Values of in-plane Young's modulus, mean nearest-neighbour distance and effective electron mass for single layers that contain selenium

For 10 single layers that contain selenium, the in-plane Young's modulus, mean nearest-neighbour distance and effective electron mass were computed with r2SCAN using VASP 6.6.1, and the results are given in the table.

```
crystal,in-plane Young's modulus (N/m),mean nearest-neighbour distance (Å),electron mass (mₑ)
CdSnSe2,29.31,2.629,0.32
PbBi2Se4,86.03,2.946,0.13
GaInSe2,62.60,2.562,0.17
PbSe,50.16,2.792,0.14
PdSe2,50.79,2.406,0.71
Bi2Se3,65.73,2.903,0.13
GaSe,78.26,2.452,0.17
InSe,53.10,2.656,0.19
Al4TeSeS2,76.74,2.378,0.44
SnSeS,68.68,2.632,0.34
```

Across the table, the effective electron mass is usually smaller where the mean nearest-neighbour distance is larger. The tendency does not hold for SnSeS and GaSe: SnSeS has the larger mean nearest-neighbour distance of the two, 2.632 Å against 2.452 Å, but its effective electron mass, 0.34 mₑ, is larger than that of GaSe, 0.17 mₑ.